For 8 crystals of space group Pmm2, we calculated the band gaps. The calculations used PBE+U and were carried out in SIESTA 5.4.2. Before these calculations, the structures had already been relaxed with PBE. No calculation was needed for the mean atomic mass. The chemical formula fixes it.

| crystal | mean atomic mass (u) | band gap (eV) |
|---|---|---|
| BaSrHf2O6 | 68 | 3.58 |
| Sr2ZrTiO6 | 41 | 2.70 |
| Ca2TiSnO6 | 34 | 2.44 |
| HfTiPb2O6 | 74 | 2.40 |
| SrCaTi2O6 | 32 | 2.37 |
| Sr2TiSnO6 | 44 | 2.15 |
| HfSnPb2O6 | 81 | 2.04 |
| Ba2TiSnO6 | 54 | 1.58 |

BaSrHf2O6 has the largest band gap in the table. The smallest belongs to Ba2TiSnO6. The band gap and the mean atomic mass do not follow each other in any obvious way. Moving one element down its group yields the series Ca2TiSnO6 2.44 eV, Sr2TiSnO6 2.15 eV, Ba2TiSnO6 1.58 eV. The band gap goes down every time. The 4 crystals that contain tin have a mean band gap of 2.05 eV. The others average 2.76 eV. The band gap of Ca2TiSnO6 is 2.44 eV, and that of HfTiPb2O6 is 2.40 eV. These are nearly the same. The mean atomic mass, 34 u against 74 u, is clearly not.